The table below lists the volume per atom and net spin moment per atom of 10 crystals that contain boron, calculated with PBE+U in VASP. The mean atomic mass is not a result of the calculations. It follows directly from the chemical formula.

```
crystal             volume per atom (Å³)  net moment per atom (μB)  mean atomic mass (u)
Gd5Ga3B (P6_3/mcm)                 24.52                       4.2                 111.8
Li2Ni2B2O7 (P-31c)                 11.22                       0.0                  20.4
GdFeNi3B (P6/mmm)                  12.78                       0.8                  66.7
GdReB4 (Pbam)                      10.59                       1.2                  64.5
CaCr2B2O7 (R-3c)                   14.89                       0.0                  23.1
MgVB2O6 (P-1)                       9.28                       0.0                  19.3
GdOs4B4 (P4_2/n)                   12.81                       0.0                 106.8
VBO3 (R-3c)                         9.41                       0.4                  21.9
Sr2CoB6O12 (R-3)                   11.14                       0.1                  23.4
LaCrBO5 (P3_1)                     12.56                       0.2                  35.2
```

- In general, the higher the mean atomic mass, the larger the volume per atom, although the trend is not strict.
- An exception: GdReB4 has a higher mean atomic mass than CaCr2B2O7 (64.5 u and 23.1 u), but the volume per atom of GdReB4, 10.59 Å³, is smaller than that of CaCr2B2O7, 14.89 Å³.
- The volume per atom is largest for Gd5Ga3B and smallest for MgVB2O6, at 24.52 Å³ and 9.28 Å³ respectively.